Results for films that contain zinc: ionisation energy and band gap

Calculations were carried out with SIESTA 5.4.2 at the AM05 level for 14 films that contain zinc. The ionisation energy and band gap obtained are listed below. The calculations were based on structures relaxed in advance with PBEsol.

| crystal | crystal structure | film | ionisation energy (eV) | band gap (eV) |
|---|---|---|---|---|
| ZnCdSe2(11-20) | R3m | 10.3 Å | 5.699 | 1.7 |
| ScZn2Te3H(11-20) | P-6m2 | 7.8 Å | 5.103 | 0.8 |
| ZnSiN2(100) | Pna2_1 | 5.2 Å | 5.522 | 2.5 |
| Zn2GeSn2O8(100) | C2/m | 5.2 Å | 6.857 | 2.2 |
| Zn5Te2Se2S(11-20) | R3m | 4.1 Å | 5.555 | 3.1 |
| Sr2Zn2AsPF2(100) | – | 8 Å, P at the surface | 3.250 | 1.5 |
| Sr2Zn2BiAsF2(100) | – | 8 Å, Bi at the surface | 2.516 | 0.2 |
| Sr2Zn2SbAsF2(100) | – | 8 Å, Sb at the surface | 2.996 | 0.7 |
| InGaZnO4(11-20) | R3m | 8.3 Å | 5.965 | 1.5 |
| SrZnAsF(100) | – | 8 Å, As at the surface | 3.341 | 1.4 |
| Zn2CdSeS2(100) | Imm2 | 7.9 Å | 5.859 | 2.2 |
| MgZn2S3(100) | I-4m2 | 3.8 Å | 6.295 | 3.4 |
| SrZn2Sb2(11-20) | P-3m1 | 4.5 Å | 4.063 | 1.5 |
| ZnHgS2(11-20) | P3m1 | 5.9 Å | 5.937 | 2.2 |

A tendency is observed for the band gap to be larger where the ionisation energy is higher. Not every pair fits. For InGaZnO4(11-20) the ionisation energy is 5.965 eV and the band gap is 1.5 eV. For ZnSiN2(100) they are 5.522 eV and 2.5 eV. The band gap of InGaZnO4(11-20) is smaller, although its ionisation energy is higher. When the crystals are divided according to whether they contain sulfur, mean band gaps of 2.7 eV (for the 4 that do) and 1.4 eV (for the others) are found.